# Table of calculated distance to the site's neighbours and change in volume per atom for point defects in crystals that contain oxygen

Listed below are 8 point defects in crystals that contain oxygen together with their distance to the site's neighbours and change in volume per atom. Each value is the result of a PET-OMat-S calculation performed in UPET.

```
crystal   crystal structure                                             defect  mean distance to neighbours (Å)  change in volume (%)
SrTiO3                 P4mm  12.5% Fe, −0.8% biaxial strain in the (001) plane                             1.97                 -1.56
MgMn2O4              I4_1/a                                            6.25% N                             1.97                 -0.48
ZnO                wurtzite                                            6.25% N                             1.95                  0.13
In2Ge2O7              Fd-3m                          B-doped, cell of 44 atoms                             2.15                  0.97
LiTi2O4              spinel                         Fe-doped, cell of 28 atoms                             2.02                  1.51
MgTiB2O6                R-3                         In-doped, cell of 40 atoms                             2.19                  1.75
Mg2CoO4              spinel                         Na-doped, cell of 28 atoms                             2.25                  2.04
NaFeO2                 R-3m                         As-doped, cell of 28 atoms                             2.43                  6.43
```

A larger distance to the site's neighbours mostly goes together with a larger change in volume per atom in this table. Not every pair follows the trend, however. SrTiO3 with 12.5% Fe has a larger distance to the site's neighbours than ZnO with 6.25% N, with 1.97 Å compared with 1.95 Å, but its change in volume per atom of -1.56 % is smaller than the 0.13 % of ZnO with 6.25% N. At the two ends of the range in change in volume per atom are SrTiO3 with 12.5% Fe, with -1.56 %, and As-doped NaFeO2, with 6.43 %.